# Calculated mean nearest-neighbour distance and minimum direct gap for crystals of four elements

For this exercise we calculated the mean nearest-neighbour distance and minimum direct gap of 9 crystals of four elements with r2SCAN, using the unnamed code, and collected the results in the table.

```
crystal       structure  mean nearest-neighbour distance (Å)  minimum direct gap (eV)
BaCaW2O8            I-4                               1.9216                    4.803
BaCaHf2O6          I4mm                               2.1632                    4.288
YAl3Ga2N6            Cm                               1.9286                    3.151
Ca2LiReO6         Fm-3m                               2.0405                    2.100
Al2GaInP4          Pmm2                               2.3877                    1.947
ZnAu2SiS4        Pmn2_1                               2.2181                    1.925
Zn3Cd2Te3Se2        R3m                               2.6292                    0.655
AlGa2InAs4          R3m                               2.4804                    0.410
AlGaIn2Sb4           Cm                               2.7062                    0.375
```

No crystal in the table exceeds AlGaIn2Sb4 in mean nearest-neighbour distance (2.7062 Å), and none falls below BaCaW2O8 (1.9216 Å). Crystals with a larger mean nearest-neighbour distance mostly have a smaller minimum direct gap, although this is a tendency rather than a strict rule. BaCaHf2O6 and YAl3Ga2N6 go against this. The mean nearest-neighbour distance is larger for BaCaHf2O6 (2.1632 Å) than for YAl3Ga2N6 (1.9286 Å), whereas the minimum direct gap of BaCaHf2O6, 4.288 eV, is larger than that of YAl3Ga2N6, 3.151 eV.